PBE+SOC calculations in VASP 6.6.1 give the minimum direct gaps shown below for 12 crystals that contain tin. The geometries come from an earlier PBEsol relaxation. Unlike the other columns, the mean atomic mass follows from the formula alone.

| crystal | structure | minimum direct gap (eV) | mean atomic mass (u) |
|---|---|---|---|
| Sn2Pb2SeS3 | Cm | 0.23 | 103.37 |
| Sn2PbSe2S | P-3m1 | 0.28 | 105.77 |
| Cd2Sn2SeS3 | Cm | 0.59 | 79.67 |
| SnO2 | rutile | 0.95 | 50.24 |
| Mg2Sn2SeS3 | Cm | 1.04 | 57.65 |
| BaSnO3 | cubic perovskite | 1.31 | 60.81 |
| SiSn3C4 | P-43m | 1.76 | 54.03 |
| Ge2SnO6 | C2 | 2.73 | 40.00 |
| Si2SnO6 | C2 | 3.57 | 30.10 |
| Ti2SnO6 | C2 | 3.66 | 34.49 |
| Hf2SnO6 | C2 | 3.70 | 63.52 |
| Sr2ZrSnO6 | I4/m | 4.23 | 48.12 |

- The largest minimum direct gap belongs to Sr2ZrSnO6 (4.23 eV), the smallest to Sn2Pb2SeS3 (0.23 eV).
- Where the minimum direct gap is larger, the mean atomic mass is usually lower.
- This does not hold for Hf2SnO6 and SnO2. Although Hf2SnO6 has the larger minimum direct gap (3.70 eV against 0.95 eV), its mean atomic mass of 63.52 u is higher than the 50.24 u of SnO2.
- Crystals that contain sulfur (4 in all) average 0.54 eV in minimum direct gap, against 2.74 eV for the remaining ones.